The density of states near the Fermi level and work function of 19 films with (100) faces are given below. These values come from calculations with PBE in GPAW 26.7.0. Before these calculations, all structures had been relaxed with PBEsol.

| crystal | crystal structure | film | DOS within 0.2 eV of the Fermi level (states/eV per atom) | work function (eV) |
|---|---|---|---|---|
| ZrTiSi2(100) | Pmn2_1 | 3.7 Å | 0.72 | 4.013 |
| Co2AuRe3B3(100) | – | 8 Å, Au at the surface | 0.65 | 5.269 |
| MnAs(100) | Pnma | 10.8 Å | 0.54 | 4.758 |
| RhTe2(100) | Pnnm | 10.8 Å | 0.81 | 4.564 |
| OsB2(100) | Pmmn | 7.2 Å | 0.32 | 5.103 |
| Al2Cd(100) | – | 7 Å, Cd at the surface | 0.39 | 3.985 |
| Co2C(100) | Pnnm | 4.3 Å | 1.59 | 4.775 |
| Li4Mg(100) | C2/m | 6.8 Å | 0.57 | 3.079 |
| TaW(100) | Cmmm | 9.6 Å | 1.22 | 3.989 |
| CuAuBi(100) | P4/nmm | 10.5 Å | 0.36 | 4.145 |
| BaPtSi3(100) | I4mm | 6.6 Å | 0.49 | 3.624 |
| Pt2Si(100) | I4/mmm | 9.8 Å | 0.42 | 5.165 |
| Al2CoNi(100) | P2_1 | 9.1 Å | 0.59 | 4.532 |
| MoSi2(100) | – | 8 Å, Mo at the surface | 0.57 | 4.772 |
| TiSi(100) | Cmmm | 5.4 Å | 0.88 | 3.902 |
| Pd2SiGe(100) | Pmn2_1 | 3.5 Å | 0.44 | 4.724 |
| MnAlGe(100) | P4/nmm | 3.8 Å | 0.81 | 4.430 |
| AlCu(100) | C2/m | 10.8 Å | 0.30 | 3.950 |
| Al2NiPt(100) | P2_1 | 4.7 Å | 0.56 | 4.615 |

- Now we compare the density of states near the Fermi level with the work function. In this table, no clear relation between them can be seen.
- Compare Li4Mg(100) and Al2NiPt(100). Their densities of states near the Fermi level are nearly equal, 0.57 states/eV per atom and 0.56 states/eV per atom. Their work functions differ clearly, 3.079 eV against 4.615 eV.
- Split the table into two groups. The 3 crystals that contain cobalt have a mean density of states near the Fermi level of 0.94 states/eV per atom. The others have a mean of 0.59 states/eV per atom.
- Look at the column for the density of states near the Fermi level. Its largest entry, 1.59 states/eV per atom, is that of Co2C(100). Its smallest entry, 0.30 states/eV per atom, is that of AlCu(100).